The table below lists the surface energy and mean nearest-neighbour distance of 12 films that contain zinc, all calculated with PET-MAD-S 1.6 in UPET 0.3.1.

| crystal | crystal structure | film | surface energy (J/m²) | mean nearest-neighbour distance (Å) |
|---|---|---|---|---|
| TiZn(110) | CsCl type | 10.9 Å | 2.023 | 2.6816 |
| ZnBeO2(110) | I-42d | 9.0 Å | 1.284 | 1.6831 |
| ZnAlInO4(11-20) | R3m | 6.6 Å | 1.279 | 1.8963 |
| ZnGeO3(11-20) | R-3 | 5.0 Å | 1.248 | 1.8490 |
| SrZnAu5(100) | I-4m2 | 10.7 Å | 0.925 | 2.7957 |
| CaHfZnIr(110) | F-43m | 9.4 Å | 0.839 | 2.7053 |
| ZnGeAsP(11-20) | R3m | 5.9 Å | 0.796 | 2.3131 |
| ZnO(100) | P4_2/mnm | 11.0 Å | 0.761 | 1.8978 |
| Zn5SeS4(11-20) | R3m | 7.8 Å | 0.500 | 2.2870 |
| Zn5Se4S(100) | I-4m2 | 7.9 Å | 0.450 | 2.3666 |
| ZnTe(10-10) | wurtzite | 11.3 Å | 0.312 | 2.5919 |
| ZnHgSe2(11-20) | P3m1 | 6.2 Å | 0.267 | 2.4602 |

Of all the crystals in the table, SrZnAu5(100) has the largest mean nearest-neighbour distance, at 2.7957 Å, and ZnBeO2(110) the smallest mean nearest-neighbour distance, at 1.6831 Å. There is no obvious tendency connecting mean nearest-neighbour distance and surface energy in this table, so one cannot be used to guess the other. The mean nearest-neighbour distance of TiZn(110), 2.6816 Å, is close to the 2.7053 Å of CaHfZnIr(110), but the two crystals are clearly apart in surface energy, with 2.023 J/m² and 0.839 J/m².